Using PET-OMAD-S in UPET, we calculated the density and lattice parameter a of 14 crystals of space group F-43m that contain oxygen, and the results are listed below. The column for mean atomic mass is taken from the formula of each crystal, not from the calculations.

\begin{tabular}{lrrr}
\hline
crystal & density (g/cm³) & a (Å) & mean atomic mass (u) \\
\hline
BaLiLaTeO6 & 6.4 & 8.079 & 50.68 \\
BaSrHfSnO6 & 7.4 & 8.214 & 61.81 \\
KLaTiNbO6 & 5.6 & 7.914 & 41.48 \\
BaNaTiBiO6 & 6.4 & 8.091 & 51.32 \\
KLaZrNbO6 & 5.6 & 8.150 & 45.81 \\
BaZrSnPbO6 & 7.7 & 8.253 & 65.05 \\
KNaNbSbO6 & 5.0 & 7.922 & 37.27 \\
MgZnAl4O8 & 4.1 & 8.104 & 23.26 \\
KCaNbWO6 & 6.1 & 7.912 & 45.19 \\
KLaTiSnO6 & 5.8 & 7.950 & 44.06 \\
RbSrLaTeO6 & 5.5 & 8.638 & 53.56 \\
Be4TeO7 & 4.1 & 7.666 & 22.97 \\
BaSrHfTiO6 & 7.0 & 8.054 & 54.73 \\
KLaHfNbO6 & 6.8 & 8.120 & 54.54 \\
\hline
\end{tabular}

A higher mean atomic mass mostly comes with a larger lattice parameter a in this table, though not in every case. Exceptions exist. For BaSrHfTiO6, the mean atomic mass is 54.73 u and the lattice parameter an 8.054 Å, for KLaZrNbO6 they are 45.81 u and 8.150 Å, so the mean atomic mass of BaSrHfTiO6 is higher while its lattice parameter a is smaller. Consider the series KLaTiNbO6 7.914 Å, KLaZrNbO6 8.150 Å, KLaHfNbO6 8.120 Å, where one element moves down its group. The lattice parameter a changes direction along the way.